The table reports minimum direct gaps for 15 crystals of four elements. These values were not measured but calculated, with HSE06@PBE in GPAW. The geometries used here had been obtained beforehand by relaxation with PBEsol. The mean atomic mass is not a result of the calculations but follows directly from the chemical formula.

\begin{tabular}{lrrr}
\hline
crystal & structure & mean atomic mass (u) & minimum direct gap (eV) \\
\hline
TaAlN2O & C2/m & 50 & 2.839 \\
BaAgTeF & P4/nmm & 98 & 2.564 \\
K2NbSbO6 & Fm-3m & 39 & 4.290 \\
Al4SbAs2P & P-42m & 51 & 1.245 \\
AlGa3In2N6 & P3m1 & 46 & 1.622 \\
AlInBN3 & P3m1 & 32 & 1.405 \\
Li16Ta2As8O & R-3 & 40 & 2.416 \\
Ba2IClF2 & P4mm & 79 & 5.487 \\
SiGeSn2O8 & Pmmm & 39 & 2.902 \\
Zn3In2GeO8 & Cm & 45 & 2.822 \\
InTlBrCl & P4mm & 109 & 1.831 \\
Y2GaAsN4 & Pm & 47 & 1.304 \\
Cd4Te2SeS & Pm & 102 & 0.858 \\
CsNaGeCl6 & F-43m & 49 & 2.798 \\
NaAgH2O2 & Pma2 & 27 & 2.751 \\
\hline
\end{tabular}

- The minimum direct gap is largest for Ba2IClF2 (5.487 eV) and smallest for Cd4Te2SeS (0.858 eV).
- For the crystals considered here, mean atomic mass and minimum direct gap vary largely independently of each other.
- For the remaining crystals the mean minimum direct gap is 2.252 eV, whereas for the 3 crystals that contain chlorine it is 3.372 eV.